Crystals that contain aluminium: densities of states near the Fermi level

For 21 crystals that contain aluminium, the densities of states near the Fermi level given here were computed at the PBEsol level using Quantum ESPRESSO. The mean atomic mass is not a calculated result but follows directly from the chemical formula.

| crystal | structure | DOS within 0.2 eV of the Fermi level (states/eV per atom) | mean atomic mass (u) |
|---|---|---|---|
| AlCuPtRu2 | I4mm | 1.025 | 98 |
| AlFePtRh | Pmmm | 0.828 | 95 |
| AlAuO2 | R3m | 0.734 | 64 |
| AlCuRu | Fmmm | 0.587 | 64 |
| HfAl | Cmcm | 0.552 | 103 |
| Mn2AlB2 | Cmmm | 0.533 | 32 |
| AlW | Cmm2 | 0.497 | 105 |
| Al3W2 | I4/mmm | 0.489 | 90 |
| ZnAl3Ni4 | P4/mmm | 0.474 | 48 |
| Al2NiRu | Heusler | 0.394 | 53 |
| Al4Pt | I4/m | 0.376 | 61 |
| TiAl2Pd3 | P-3m1 | 0.375 | 70 |
| YAl | CsCl type | 0.354 | 58 |
| Al4Ni3Cu | Cmmm | 0.319 | 43 |
| ZnAl4Pd | R-3m | 0.305 | 47 |
| AlB3AsN3 | Cm | 0.176 | 22 |
| AlB4P2N3 | Cm | 0.149 | 17 |
| Al2B2AsN3 | Amm2 | 0.130 | 24 |
| Al2B3Sb5 | R3m | 0.100 | 70 |
| Al2B3AsN4 | Cm | 0.080 | 22 |
| AlGa3PN3 | P3m1 | 0.060 | 39 |

- The density of states near the Fermi level is highest for AlCuPtRu2 and lowest for AlGa3PN3, with values of 1.025 states/eV per atom and 0.060 states/eV per atom respectively.
- In general, the density of states near the Fermi level rises with the mean atomic mass, though not in every case.
- A case that does not fit is the comparison of Al2B3Sb5 (mean atomic mass 70 u, density of states near the Fermi level 0.100 states/eV per atom) with Mn2AlB2 (mean atomic mass 32 u, density of states near the Fermi level 0.533 states/eV per atom), where the higher mean atomic mass is accompanied by a lower density of states near the Fermi level.
- Of the crystals in the table, 3 contain platinum. Their mean density of states near the Fermi level is 0.743 states/eV per atom, while that of the rest is 0.350 states/eV per atom.